## Crystals of space group P6/mmm and their calculated elastic constant C33, minimum optical phonon frequency and elastic constant C11

The elastic constant C33, minimum optical phonon frequency and elastic constant C11 given here for 8 crystals of space group P6/mmm were obtained by calculation, with PET-OMat-S as the method and UPET 0.3.1 as the code.

```
crystal	C33 (GPa)	min. optical phonon at Γ (cm⁻¹)	C11 (GPa)
TbYGa4	75	-35	163.55
FeB2	168	182	563.74
ZrAg3B2	213	59	183.23
MgCo6Sn6	294	-28	194.49
Mg2MoB6	305	117	507.79
Mg2CrB6	306	140	466.21
Mg2WB6	310	101	533.85
AgPt3B	400	33	265.98
```

For most pairs of crystals in the table, the one whose elastic constant C11 is higher also has the higher minimum optical phonon frequency. The comparison between Mg2WB6 and Mg2CrB6 departs from this pattern, since Mg2WB6 has the higher elastic constant C11, 533.85 GPa against 466.21 GPa, while its minimum optical phonon frequency is lower, 101 cm⁻¹ against 140 cm⁻¹. The series Mg2CrB6 140 cm⁻¹, Mg2MoB6 117 cm⁻¹, Mg2WB6 101 cm⁻¹ differs in a single element that descends one group, and along it the minimum optical phonon frequency goes down each time. Looking at the minimum optical phonon frequency column, FeB2 stands at the top with 182 cm⁻¹, whereas TbYGa4, at -35 cm⁻¹, has the lowest minimum optical phonon frequency of the table. A negative value among the phonon frequencies below marks an imaginary mode, which tells us that the crystal is not stable in this form.